Calculated effective electron mass and minimum direct gap of crystals of three elements

In this example we computed the effective electron mass and minimum direct gap of 16 crystals of three elements. Every calculation used PBE+D3 and was run in VASP. Before these calculations, the crystal structures had been relaxed with PBE+D3(BJ).

```
crystal   structure  electron mass (mₑ)  minimum direct gap (eV)
Mg2ZnCl6       C2/m                0.52                     4.66
SrIF         P4/nmm                0.42                     4.38
MgCdCl4        C2/m                0.45                     4.10
MgZnBr4        P2/m                0.35                     3.40
In2PI           R3m                0.42                     1.16
HgBiO2         C2/m                0.29                     1.15
MgSbSe3         R-3                0.50                     1.08
Sn4Se3S5         Cm                0.44                     1.07
GaInS2        P-6m2                0.16                     1.04
CdPbTe2         R3m                0.35                     0.88
Ga6Se5S          Cm                0.12                     0.87
Sb4Te3S3         Cm                0.26                     0.57
In3Se2S          Cm                0.09                     0.47
In6Se5S          Cm                0.08                     0.38
GaIn3Se4       P3m1                0.08                     0.35
Ga2TeSe        P3m1                0.07                     0.32
```

Of all the crystals, Mg2ZnCl6 had the largest effective electron mass (0.52 mₑ), while Ga2TeSe had the smallest (0.07 mₑ). When we sorted the crystals by minimum direct gap, the effective electron mass mostly rose along with it: where the minimum direct gap was larger, the effective electron mass was usually larger too. The trend did not hold for every pair. SrIF had the larger minimum direct gap (4.38 eV against 1.08 eV), yet its effective electron mass (0.42 mₑ) was smaller than that of MgSbSe3 (0.50 mₑ).